Crystals of four elements: effective electron mass and minimum direct gap

The table lists effective electron mass and minimum direct gap for 6 crystals of four elements, calculated with LDA in GPAW with local orbitals. Before these runs, each structure was relaxed with PBEsol. The mean atomic mass column comes from the formula, not from the calculations.

```json
[
  {"crystal": "CsRbPb2I6", "structure": "P4/mmm", "mean atomic mass (u)": 139.42, "electron mass (mₑ)": 0.15, "minimum direct gap (eV)": 1.181},
  {"crystal": "CsKPb2I6", "structure": "P4/mmm", "mean atomic mass (u)": 134.78, "electron mass (mₑ)": 0.15, "minimum direct gap (eV)": 1.180},
  {"crystal": "CsNaPb2I6", "structure": "P4/mmm", "mean atomic mass (u)": 133.17, "electron mass (mₑ)": 0.15, "minimum direct gap (eV)": 1.199},
  {"crystal": "Ge2SnTe2Se", "structure": "P3m1", "mean atomic mass (u)": 99.69, "electron mass (mₑ)": 0.22, "minimum direct gap (eV)": 0.361},
  {"crystal": "BeCd2PbSe4", "structure": "Pmm2", "mean atomic mass (u)": 94.61, "electron mass (mₑ)": 0.18, "minimum direct gap (eV)": 1.046},
  {"crystal": "BeCdSeS", "structure": "R3m", "mean atomic mass (u)": 58.11, "electron mass (mₑ)": 0.17, "minimum direct gap (eV)": 1.736}
]
```

Mean atomic mass tends to be lower where effective electron mass is larger. Compare Ge2SnTe2Se and BeCdSeS. Ge2SnTe2Se has a larger effective electron mass (0.22 mₑ vs 0.17 mₑ), but its mean atomic mass is higher: 99.69 u vs 58.11 u. Crystals that contain selenium (3 of them) average 0.19 mₑ in effective electron mass. The others average 0.15 mₑ.